The calculations used PBEsol as implemented in VASP 6.6.1. They were carried out for 8 crystals that contain cobalt. The table gives the resulting net spin moment per atom, density and Young's modulus.

| crystal | net moment per atom (μB) | density (g/cm³) | Young's modulus (GPa) |
|---|---|---|---|
| FeCo2Si (Heusler) | 1.30 | 7.9 | 225.66 |
| CoNiCu (I4mm) | 0.72 | 9.4 | 242.35 |
| Co2Sb (P4/nmm) | 0.51 | 9.6 | 146.02 |
| CoSn (CsCl type) | 0.30 | 9.9 | 50.64 |
| MnCoIrSi (F-43m) | 1.25 | 11.4 | 236.39 |
| Co3PbN (Pm-3m) | 0.59 | 11.5 | 189.94 |
| HfCo3 (Cu3Au type) | 0.67 | 12.0 | 221.24 |
| FeCoPt2 (Pmmm) | 1.37 | 15.9 | 282.39 |

The net spin moment per atom and the Young's modulus tend to rise together. This holds for most, though not necessarily all, entries. FeCo2Si and CoNiCu go against this tendency. FeCo2Si has the larger net spin moment per atom, 1.30 μB against 0.72 μB. Yet its Young's modulus is lower, 225.66 GPa against 242.35 GPa. The highest Young's modulus in the table belongs to FeCoPt2, with 282.39 GPa. The lowest belongs to CoSn, with 50.64 GPa.